Data brief: minimum direct gap and ionisation energy of films that contain sulfur

Using VASP, LDA calculations were carried out for 13 films that contain sulfur. The table holds their calculated minimum direct gap and ionisation energy. All structures were taken from prior relaxations with HSE06.

| crystal | crystal structure | film | minimum direct gap (eV) | ionisation energy (eV) |
|---|---|---|---|---|
| Mg2ZnSe2S(100) | Cmc2_1 | 18.5 Å | 2.343 | 6.2 |
| Cu2SiS3(100) | Cmc2_1 | 10.8 Å | 1.753 | 5.4 |
| Mg2AlAgS4(100) | I-42m | 14.2 Å | 1.484 | 6.4 |
| AlCu2BS4(100) | I-4 | 7.6 Å | 1.358 | 5.7 |
| K2S3(100) | Cmc2_1 | 14.3 Å | 1.277 | 4.8 |
| CaCu2S2(11-20) | P-3m1 | 3.8 Å | 1.269 | 4.3 |
| Ag3AsS4(100) | Pmn2_1 | 11.6 Å | 1.075 | 5.9 |
| SrS3(100) | Aea2 | 10.1 Å | 0.937 | 4.6 |
| Sr2ZnCu2S2O2(100) | I4/mmm | 7.9 Å | 0.612 | 4.5 |
| Ag2SnSeS2(100) | Cmc2_1 | 18.3 Å | 0.532 | 5.5 |
| Bi2SO2(001) | Pnnm | 9.5 Å | 0.437 | 5.0 |
| In2S3(11-20) | R-3c | 13.1 Å | 0.389 | 6.4 |
| RhSbS(001) | P2_13 | 6.0 Å | 0.311 | 5.1 |

Mg2ZnSe2S(100) had the largest minimum direct gap, at 2.343 eV, and RhSbS(001) the smallest, at 0.311 eV. No clear relation between the minimum direct gap and the ionisation energy appeared in this table.